The following table gives the calculated in-plane Young's modulus and effective electron mass of 6 sheets that contain sulfur. The calculations were carried out with LDA in VASP 6.6.1.

```
crystal  in-plane Young's modulus (N/m)  electron mass (mₑ)
PtS2                                 83                 0.4
HfS2                                 84                 0.4
WSeS                                141                 0.7
SnSeS                                68                 0.3
Sb2S3                                75                 0.2
GeS                                  42                 0.2
```

The in-plane Young's modulus and the effective electron mass are broadly related in the same sense, a higher in-plane Young's modulus usually going with a larger effective electron mass. The tendency does not hold for Sb2S3 and SnSeS. Here Sb2S3 has the higher in-plane Young's modulus (75 N/m, against 68 N/m for SnSeS), but its effective electron mass, 0.2 mₑ, is smaller than the 0.3 mₑ found for SnSeS.